The maximum instantaneous d-shell moment, quasiparticle mass enhancement and Sommerfeld coefficient of crystals that contain selenium

Calculations with PBEsol+DMFT, run in w2dynamics 1.1.5 on the bands of Quantum ESPRESSO 7.5, supply the maximum instantaneous d-shell moment, quasiparticle mass enhancement and Sommerfeld coefficient of the 7 crystals that contain selenium in the table. All calculations start from structures that r2SCAN had already relaxed. The DMFT results are for the paramagnetic state at 600 K.

| crystal | max. instantaneous moment of a d shell (μB) | mass enhancement | Sommerfeld coefficient γ (mJ/(K²·mol of atoms)) |
|---|---|---|---|
| Zr2V2SeS7 (Cm) | 1.93 | 1.91 | 5.33 |
| Ti5SeS3 (Cm) | 1.64 | 1.25 | 2.38 |
| NbSe (WC type) | 1.75 | 1.14 | 2.12 |
| RuSe2 (rutile) | 1.47 | 1.11 | 1.14 |
| NiTeSe (P3m1) | 1.04 | 1.15 | 1.12 |
| RuSe4 (C2/m) | 1.37 | 1.07 | 0.61 |
| TiSe (WC type) | 1.62 | 1.23 | 0.50 |

- Of all entries, Zr2V2SeS7 shows the largest Sommerfeld coefficient (5.33 mJ/(K²·mol of atoms)), while TiSe shows the smallest (0.50 mJ/(K²·mol of atoms)).
- A larger Sommerfeld coefficient usually goes with a larger maximum instantaneous d-shell moment, although the trend is not strict.
- NiTeSe and TiSe run against this trend: NiTeSe has the larger Sommerfeld coefficient (1.12 mJ/(K²·mol of atoms) against 0.50 mJ/(K²·mol of atoms)), yet its maximum instantaneous d-shell moment is smaller, 1.04 μB against 1.62 μB.
- For RuSe2 the Sommerfeld coefficient is 1.14 mJ/(K²·mol of atoms) and for NiTeSe it is 1.12 mJ/(K²·mol of atoms), almost the same, but the maximum instantaneous d-shell moment reaches 1.47 μB and 1.04 μB respectively.